### Crystals of three elements: elastic constant C11, Young's modulus, maximum zone-centre phonon frequency without LO shift and bulk modulus

The table below lists elastic constant C11, Young's modulus, maximum zone-centre phonon frequency without LO shift and bulk modulus for 8 crystals of three elements, calculated with PET-OMat-S in UPET.

```
crystal   structure  C11 (GPa)  Young's modulus (GPa)  max. phonon at Γ, no LO shift (cm⁻¹)  bulk modulus (GPa)
Al2TeSe4       I4/m         41                  43.56                                400.95               17.27
Cd4Te3S       Pm-3m         90                  59.82                                128.52               49.07
SrZnO2       P4/mmm        195                 126.55                                458.29               97.45
Fe4Ni3Pt     P4/mmm        214                 223.29                                265.78              168.69
Ta2CoMo     Heusler        312                 221.03                                229.08              201.17
TaNbMo3         R3m        332                 220.47                                237.88              224.95
Hf2CrN3       P-3m1        461                 361.52                                539.07              247.91
VWN2          P-3m1        572                 570.98                                575.85              349.61
```

The order by elastic constant C11 and the order by bulk modulus are identical for every entry.